The band gaps of 8 crystals that contain scandium appear in the table that follows. They come from calculations with HSE03, carried out in VASP. It should be borne in mind that the atomic positions and cell shapes come from a prior relaxation with PBEsol. The mean atomic mass column is obtained from the formula alone, not from the computed results.

| crystal | structure | mean atomic mass (u) | band gap (eV) |
|---|---|---|---|
| Sc2O3 | R-3 | 27.6 | 5.68 |
| ScAlN2 | P3m1 | 25.0 | 4.15 |
| BaSc2ZrO6 | R32 | 41.4 | 4.27 |
| Sc2AlGaO6 | P-6m2 | 28.3 | 4.72 |
| ScAlN2 | P-4m2 | 25.0 | 3.14 |
| YScGaN3 | P3m1 | 40.9 | 1.61 |
| Ba2Sc4ZrTiO12 | Pm | 39.3 | 3.88 |
| ScAlGaN3 | P3m1 | 30.6 | 2.32 |

In this table there is no clear relation between the band gap and the mean atomic mass. Taking the 4 crystals that contain oxygen on their own, we find a mean band gap of 4.64 eV. For the remainder the mean is 2.81 eV.